Calculated values of work function, surface energy and mean nearest-neighbour distance for films that contain silicon

This table collects our PBEsol results for the work function, surface energy and mean nearest-neighbour distance of 13 films that contain silicon. We run all calculations in GPAW.

| crystal | crystal structure | film | work function (eV) | surface energy (J/m²) | mean nearest-neighbour distance (Å) |
|---|---|---|---|---|---|
| BaSi(001) | Cmcm | 22.5 Å | 2.465 | 0.59 | 2.886 |
| SrSi2(11-20) | R-3m | 3.9 Å | 2.555 | 0.82 | 2.529 |
| SrScSi4(100) | I-4m2 | 8.4 Å | 3.405 | 0.80 | 2.521 |
| TiSi(010) | Cmmm | 4.1 Å | 3.686 | 1.25 | 2.601 |
| TiVSi4(110) | F222 | 8.1 Å | 4.196 | 2.61 | 2.460 |
| Si2C(001) | Fd-3m | 4.0 Å | 4.233 | 0.89 | 1.982 |
| TaSi2(0001) | P6_422 | 10.9 Å | 4.249 | 2.62 | 2.579 |
| MoSi2(0001) | P6_222 | 6.6 Å | 4.276 | 2.31 | 2.515 |
| WMo2Si6(001) | C222 | 13.2 Å | 4.284 | 2.20 | 2.508 |
| WMoSi4(010) | P2_1/m | 9.0 Å | 4.383 | 2.47 | 2.528 |
| Si3Ge3C2(11-20) | P3m1 | 6.7 Å | 4.430 | 0.68 | 2.038 |
| Ru2SiGe(001) | P2_1 | 4.8 Å | 4.771 | 2.31 | 2.428 |
| Si3GeSnC3(010) | Cm | 3.4 Å | 4.835 | 1.46 | 1.903 |

The work function ranges from 2.465 eV for BaSi(001) to 4.835 eV for Si3GeSnC3(010). The work function tends to fall as the mean nearest-neighbour distance rises: where the mean nearest-neighbour distance is larger, the work function is mostly smaller. WMoSi4(010) and TiVSi4(110) go against this tendency. The mean nearest-neighbour distance of WMoSi4(010) is larger (2.528 Å against 2.460 Å), yet its work function is larger (4.383 eV against 4.196 eV). Among the crystals that contain germanium, 3 in all, the mean work function is 4.679 eV. For the rest it is 3.773 eV.